**Results for crystals that contain carbon: effective electron mass and band gap**

The table lists the effective electron mass and band gap of 6 crystals that contain carbon. I calculated all values with r2SCAN in VASP 6.6.1.

```
crystal            electron mass (mₑ)  band gap (eV)
Li4HfCO6 (C2)                   1.553           4.99
Li2CO3 (P6_3/mmc)               0.994           4.86
Si2C3 (I-4m2)                   0.364           1.52
Hf3Si5C8 (P-4)                  0.503           0.80
In2H2C (I-4m2)                  0.251           0.79
Si3Sn2C (P321)                  0.399           0.68
```

- The largest band gap in the table belongs to Li4HfCO6 (4.99 eV), the smallest to Si3Sn2C (0.68 eV).
- The band gap and the effective electron mass tend to move together in this set: crystals with a larger band gap usually have a larger effective electron mass.
- The tendency does not hold for Si2C3 and Hf3Si5C8. With 1.52 eV against 0.80 eV, Si2C3 has the larger band gap, but its effective electron mass, 0.364 mₑ, is smaller than that of Hf3Si5C8, 0.503 mₑ.
- The mean band gap is 1.00 eV for the 3 crystals that contain silicon and 3.55 eV for all other crystals in the table.